**Calculated density and mean nearest-neighbour distance of crystals of three elements**

For 20 crystals of three elements, the table gives the density and mean nearest-neighbour distance as calculated with PBE in VASP. The mean atomic mass is not computed but derived from the chemical formula.

| crystal | structure | mean atomic mass (u) | density (g/cm³) | mean nearest-neighbour distance (Å) |
|---|---|---|---|---|
| Pb2Br2O | Cmmm | 118.0 | 7.2 | 2.775 |
| VWO4 | Pmma | 49.8 | 4.7 | 1.871 |
| Ni3Si4Ge | R3 | 45.1 | 5.7 | 2.418 |
| ZnCdSe2 | P6_3mc | 83.9 | 5.2 | 2.536 |
| Sc5RuN6 | P-3m1 | 34.2 | 5.1 | 2.225 |
| W2Si3Ge | P4mm | 87.4 | 10.3 | 2.609 |
| YVO4 | I4_1/amd | 34.0 | 4.1 | 1.826 |
| Pt6Si2Ge | P-62m | 144.4 | 15.7 | 2.447 |
| TaNb6N7 | P-6m2 | 59.7 | 9.1 | 2.234 |
| Sn4Te3Se | Pm-3m | 117.1 | 6.1 | 3.164 |
| Ir4Si3Ge | R3 | 115.7 | 13.8 | 2.495 |
| TlBiF4 | P-42_1m | 81.6 | 6.0 | 2.311 |
| HfAlNi6 | P4/mmm | 69.7 | 9.5 | 2.529 |
| Cu6SnSb | Pmm2 | 77.7 | 8.7 | 2.645 |
| WSiC2 | Pm | 59.0 | 8.3 | 1.919 |
| GaInN2 | Pmn2_1 | 53.1 | 6.4 | 2.013 |
| Pb2SbI | P4/mmm | 165.8 | 7.6 | 3.264 |
| Mg2Sn3O5 | R3m | 48.5 | 4.9 | 2.118 |
| GaInS3 | R3c | 56.1 | 4.5 | 2.436 |
| MgPbF4 | Pmn2_1 | 51.2 | 6.2 | 2.116 |

In general, the density is higher for crystals whose mean atomic mass is higher. Compared with TaNb6N7, Sn4Te3Se has the higher mean atomic mass (117.1 u against 59.7 u), yet its density is lower, at 6.1 g/cm³ against 9.1 g/cm³. With a volume per atom of 31.667 Å³ against 10.936 Å³ for TaNb6N7, Sn4Te3Se has the lower density even though its atoms are heavier. Nearly equal mean atomic mass does not imply similar density: Sn4Te3Se and Ir4Si3Ge have 117.1 u and 115.7 u, but 6.1 g/cm³ and 13.8 g/cm³. The density ranges from 4.1 g/cm³ for YVO4 to 15.7 g/cm³ for Pt6Si2Ge.